### The elastic constant C11, volume per atom and shear modulus of crystals that contain osmium

For 6 crystals that contain osmium, the elastic constant C11, volume per atom and shear modulus were calculated with PBEsol using Quantum ESPRESSO, and the results are given in the following table.

```
crystal     structure  C11 (GPa)  volume per atom (Å³)  shear modulus (GPa)
TiOs        CsCl type        500                 14.34                  144
HfOs        CsCl type        439                 16.76                  127
ZrOs2        P6_3/mmc        438                 16.46                   98
ZrOs        CsCl type        398                 17.12                  109
OsSi            P2_13        276                 13.33                   86
VOsSb    half-Heusler        270                 18.15                   53
```

- The shear modulus and the elastic constant C11 generally rose together: a higher shear modulus mostly went with a higher elastic constant C11.
- This tendency did not hold for ZrOs and ZrOs2. Although ZrOs had the higher shear modulus (109 GPa against 98 GPa), its elastic constant C11 of 398 GPa was lower than the 438 GPa of ZrOs2.
- Along the series TiOs 500 GPa, ZrOs 398 GPa, HfOs 439 GPa, steps down the group did not all move the elastic constant C11 in the same direction.
- The elastic constant C11 ranged from 270 GPa for VOsSb to 500 GPa for TiOs.